Table of band gaps for crystals of space group Cm

In the following table, 14 crystals of space group Cm are compared by their band gaps, as calculated with RPBE+D3 in GPAW 26.7.0. The crystal structures were relaxed beforehand with PBE. The chemical formula fixes the mean atomic mass, so this quantity requires no calculation.

```
crystal         mean atomic mass (u)  band gap (eV)
Sb2Te2Se                      115.54            0.2
AlGa2In2Sb5                   100.49            0.0
AlGa2In2Sb3As2                 91.12            0.0
In2AsP                         83.88            0.0
AlGa2In2As5                    77.07            0.2
Ga2AsP                         61.34            0.9
Al3In2As3P2                    59.73            1.2
Al3Ga2As3P2                    50.71            1.5
Al2AsP                         39.96            1.5
MgZn5O6                        37.27            1.2
AlGa3O6                        33.21            2.5
GaAl3N4                        25.84            3.4
Al6GaBN8                       22.16            3.7
Al3BN4                         18.47            4.3
```

In most cases, a crystal with a higher mean atomic mass than another has the smaller band gap of the two. Against this tendency, the band gap of Sb2Te2Se is larger than that of In2AsP, 0.2 eV as opposed to 0.0 eV, even though Sb2Te2Se has the higher mean atomic mass of the two (115.54 u as opposed to 83.88 u). Similarly, Al3Ga2As3P2 has a higher mean atomic mass than MgZn5O6 (50.71 u and 37.27 u, respectively), whereas its band gap is larger, at 1.5 eV against 1.2 eV for MgZn5O6. Separating the 3 crystals that contain nitrogen from the rest gives mean band gap values of 3.8 eV and 0.8 eV respectively. For the series Al2AsP 1.5 eV, Ga2AsP 0.9 eV, In2AsP 0.0 eV, whose members differ only in one element taken from successive periods of the same group, the band gap decreases at every step.